The following values are calculated, not measured: density, mean nearest-neighbour distance and formation energy for 17 crystals of space group P2, obtained with PBE in CP2K 2026.2.

| crystal | density (g/cm³) | mean nearest-neighbour distance (Å) | formation energy (eV/atom) |
|---|---|---|---|
| ZrTaSi2Ge2 | 7.945 | 2.655 | -0.42 |
| ZnCdW2O8 | 7.566 | 1.889 | -1.92 |
| LuScTaNbO8 | 7.019 | 1.964 | -3.18 |
| ZrTaMoSi6 | 6.641 | 2.576 | -0.49 |
| Zr3HfO8 | 6.367 | 2.052 | -3.45 |
| ZrSn3O8 | 6.288 | 2.069 | -1.91 |
| AlCuMo2Se8 | 6.058 | 2.472 | -0.27 |
| ZrTiSi2Ge2 | 5.699 | 2.630 | -0.47 |
| HfTi3O8 | 5.690 | 1.904 | -3.16 |
| HfTi2SnO8 | 5.518 | 1.966 | -2.73 |
| AlCuMo2S8 | 4.212 | 2.340 | -0.45 |
| HfSiGeTe6 | 3.905 | 2.609 | -0.03 |
| SnSiO4 | 3.772 | 1.728 | -1.90 |
| HfSiGeSe6 | 3.641 | 2.365 | -0.34 |
| ZrSnTeS3 | 3.527 | 2.493 | -0.67 |
| SiGeSnSe6 | 3.415 | 2.381 | -0.11 |
| HfSiGeS6 | 2.686 | 2.202 | -0.54 |

The highest formation energy in the table belongs to HfSiGeTe6 (-0.03 eV/atom), and the lowest to Zr3HfO8 (-3.45 eV/atom). There is a general tendency for the mean nearest-neighbour distance to be larger in crystals whose formation energy is higher, with some departures. This does not hold for SnSiO4 and Zr3HfO8. Although the formation energy of SnSiO4 is higher (-1.90 eV/atom compared with -3.45 eV/atom), its mean nearest-neighbour distance is smaller (1.728 Å compared with 2.052 Å). SiGeSnSe6 and ZrTiSi2Ge2 do not follow the tendency either. For SiGeSnSe6 the formation energy is higher (-0.11 eV/atom, as opposed to -0.47 eV/atom for ZrTiSi2Ge2), whereas its mean nearest-neighbour distance is smaller, 2.381 Å compared with 2.630 Å.